## Crystals of space group P-6m2: Poisson's ratio and lattice parameter a

Below are the Poisson's ratio and lattice parameter a of 6 crystals of space group P-6m2. All values come from r2SCAN calculations run in the unnamed code.

| crystal | Poisson's ratio | a (Å) |
|---|---|---|
| VMoN2 | 0.2314 | 2.8076 |
| TaMoN2 | 0.2670 | 2.9073 |
| NbMoN2 | 0.2630 | 2.9115 |
| WMoN2 | 0.3068 | 2.8587 |
| Al2AsP | 0.3277 | 3.6603 |
| InAu2Sn | 0.3809 | 4.2852 |

The Poisson's ratio and the lattice parameter a mostly move together here. A crystal with a higher Poisson's ratio usually also has a larger lattice parameter a. For WMoN2 against NbMoN2 it works the other way: the higher Poisson's ratio belongs to WMoN2 (0.3068 against 0.2630), but the lattice parameter a of WMoN2 is smaller (2.8587 Å against 2.9115 Å). We can follow one group of the periodic table in the series VMoN2 0.2314, NbMoN2 0.2630, TaMoN2 0.2670. With each step down, the Poisson's ratio rises.